Minimum direct gap and ionisation energy for films with (010) faces

The table lists 16 films with (010) faces with their minimum direct gap and ionisation energy, calculated with PBE0@PBE in GPAW. Geometries: relaxed earlier with r2SCAN.

```
crystal            crystal structure    film  minimum direct gap (eV)  ionisation energy (eV)
KClO3(010)                    P2_1/m  11.2 Å                    7.766                    8.19
RbK2Cl3(010)                    Immm   6.4 Å                    6.789                    7.52
LaTaO4(010)                     P2/c  17.0 Å                    6.782                    8.28
Ta2O5(010)                      Cmmm   6.5 Å                    5.455                    7.22
Li5AlO4(010)                    Pmmn   9.6 Å                    5.363                    6.51
NaNO2(010)                      Imm2   5.4 Å                    5.280                    8.06
Y2O3(010)                       Pccn   6.1 Å                    5.059                    7.31
Nb2O5(010)                      Pmmn  19.3 Å                    4.627                    7.40
SnSiO4(010)                 P2_12_12   7.4 Å                    4.237                    8.74
Al4As3P(010)                      Cm   9.9 Å                    3.208                    6.29
Sn2Pb3S5(010)                   C2/m   5.8 Å                    2.987                    5.19
AlIn2AsP2(010)                    Cm  10.3 Å                    2.680                    5.99
Cd2HgTe2S(010)                  Imm2   6.7 Å                    2.403                    6.02
TlAgSe(010)                     Pnma  11.5 Å                    2.238                    5.62
Ge6TeSe5(010)                     Cm  11.9 Å                    2.084                    5.54
Al2GaInSbAs3(010)                 Cm   6.2 Å                    1.742                    5.78
```

- The minimum direct gap ranges from 1.742 eV for Al2GaInSbAs3(010) to 7.766 eV for KClO3(010).
- Crystals with a higher ionisation energy mostly have a larger minimum direct gap as well.
- SnSiO4(010) and Ta2O5(010) run against this. SnSiO4(010) has the higher ionisation energy (8.74 eV against 7.22 eV), but its minimum direct gap, 4.237 eV, is smaller than the 5.455 eV of Ta2O5(010).
- Averaged over the 8 crystals that contain oxygen, the minimum direct gap is 5.571 eV. Over the remaining crystals it is 3.016 eV.